Comparing mean nearest-neighbour distance, density and minimum direct gap across crystals of three elements

This table lists the mean nearest-neighbour distance, density and minimum direct gap of 12 crystals of three elements. The values were calculated with LDA+U in SIESTA 5.4.2. The mean atomic mass depends only on the chemical formula. It is therefore not a calculated property.

| crystal | structure | mean nearest-neighbour distance (Å) | mean atomic mass (u) | density (g/cm³) | minimum direct gap (eV) |
|---|---|---|---|---|---|
| TiPb3O5 | I4/mcm | 2.131 | 83.3 | 9.319 | 1.53 |
| PbTiO3 | cubic perovskite | 2.117 | 60.6 | 8.424 | 1.95 |
| CuBiO2 | Immm | 1.915 | 76.1 | 7.934 | 0.69 |
| HfTiO4 | I-4m2 | 1.972 | 48.4 | 6.470 | 2.83 |
| SnSiO4 | Cmmm | 1.830 | 35.1 | 5.923 | 1.98 |
| TiZnO3 | R-3 | 1.911 | 32.2 | 5.320 | 3.27 |
| TiWO5 | I4mm | 1.841 | 44.5 | 4.287 | 0.74 |
| NaCuO | I4/mmm | 1.978 | 34.2 | 3.984 | 1.72 |
| KCuO | I4/mmm | 2.079 | 39.5 | 3.599 | 1.78 |
| SnSiO4 | P6_3mc | 1.661 | 35.1 | 2.606 | 2.78 |
| SiGeO4 | P6_3mc | 1.625 | 27.5 | 2.417 | 4.19 |
| TiSiO4 | P6_3mc | 1.650 | 23.3 | 1.884 | 4.24 |

Among these crystals, the minimum direct gap is largest for TiSiO4, with 4.24 eV. It is smallest for CuBiO2, with 0.69 eV. Most crystals with a higher mean atomic mass show a smaller minimum direct gap. This does not have to hold for every pair. One exception can be seen when HfTiO4 is compared with NaCuO. HfTiO4 has the higher mean atomic mass, 48.4 u against 34.2 u. But its minimum direct gap is larger, 2.83 eV against 1.72 eV. The mean minimum direct gap differs between two groups. It is 3.30 eV for the 4 crystals that contain silicon. It is 1.81 eV for the others.